Calculated change in volume per atom, distance to the site's neighbours and maximum gap near the Fermi level of point defects in crystals that contain selenium

The change in volume per atom, distance to the site's neighbours and maximum gap near the Fermi level of 8 point defects in crystals that contain selenium were computed with GPAW 26.7.0, using PBE+D3(BJ), and are shown in the following table.

| crystal | crystal structure | defect | change in volume (%) | mean distance to neighbours (Å) | max. gap near the Fermi level (eV) |
|---|---|---|---|---|---|
| Ga4SeS3 | Cm | Hg-doped, cell of 32 atoms | 0.216 | 2.615 | 0.92 |
| Ga8Se5S3 | P3m1 | Si-doped, cell of 48 atoms | -0.700 | 2.386 | 0.83 |
| WSeS | P-6m2 | Te-doped, cell of 24 atoms | 2.875 | 2.706 | 0.78 |
| GaSe | P6_3/mmc | Sb-doped, cell of 32 atoms | 0.855 | 2.618 | 0.56 |
| ZrHf3Se8 | P2/m | Bi-doped, cell of 24 atoms | 1.820 | 2.882 | 0.47 |
| Ga2TeSe | P-6m2 | 12.5% I | 0.822 | 2.802 | 0.34 |
| SnSeS | P3m1 | Bi-doped, cell of 24 atoms | 0.711 | 2.740 | 0.28 |
| Se | P3_121 | I-doped, cell of 27 atoms | 1.843 | 2.831 | 0.20 |

- As a rule, the distance to the site's neighbours is smaller where the maximum gap near the Fermi level is larger, though the rule is not strict.
- Compare Bi-doped ZrHf3Se8 with Bi-doped SnSeS. The maximum gap near the Fermi level of Bi-doped ZrHf3Se8 is larger (0.47 eV against 0.28 eV), while its distance to the site's neighbours is larger (2.882 Å against 2.740 Å), contrary to the tendency.
- The 4 crystals that contain gallium have a mean distance to the site's neighbours of 2.605 Å. For the others, the mean is 2.790 Å.
- Of the crystals in the table, Bi-doped ZrHf3Se8 has the largest distance to the site's neighbours (2.882 Å) and Si-doped Ga8Se5S3 the smallest (2.386 Å).